**Mean nearest-neighbour distance and maximum zone-centre phonon frequency without LO shift for a set of crystals of space group R-3**

This table lists the mean nearest-neighbour distance and maximum zone-centre phonon frequency without LO shift of 16 crystals of space group R-3, which I calculated with SevenNet-l3i5 in SevenNet. Unlike the other columns, the mean atomic mass needs no calculation beyond the formula.

```
crystal     mean nearest-neighbour distance (Å)  max. phonon at Γ, no LO shift (cm⁻¹)  mean atomic mass (u)
MnSnO3                                    2.091                                 575.1                  44.3
AlGaS3                                    2.396                                 376.9                  38.6
Al3InO6                                   1.905                                 702.9                  29.2
TaNbAg2O6                                 2.099                                 867.1                  58.6
La2CdSiO6                                 1.992                                 695.9                  51.4
Li2NbSbS6                                 2.479                                 343.1                  42.1
CoSnO3                                    2.067                                 554.4                  45.1
TaNbH2O6                                  1.565                                1301.6                  37.2
La2MgHfO6                                 2.139                                 683.6                  57.7
La2CrNiO6                                 2.045                                 482.2                  48.5
MoSiH2O6                                  1.547                                1358.3                  22.2
La2CuSnO6                                 2.143                                 563.6                  55.6
Zr3Hf3AlGe                                2.777                                 253.5                 113.6
SnPbBi2O6                                 2.202                                 542.2                  84.0
ZrMoH2O6                                  1.568                                1322.4                  28.5
Li2TaNbSe6                                2.603                                 294.8                  76.2
```

On the whole, a higher maximum zone-centre phonon frequency without LO shift goes with a smaller mean nearest-neighbour distance in this table. This does not hold for La2MgHfO6 and La2CrNiO6: La2MgHfO6 has the higher maximum zone-centre phonon frequency without LO shift of the two, 683.6 cm⁻¹ against 482.2 cm⁻¹, and still the larger mean nearest-neighbour distance, 2.139 Å against 2.045 Å. Of all the crystals here, MoSiH2O6 has the highest maximum zone-centre phonon frequency without LO shift (1358.3 cm⁻¹) and Zr3Hf3AlGe the lowest maximum zone-centre phonon frequency without LO shift (253.5 cm⁻¹).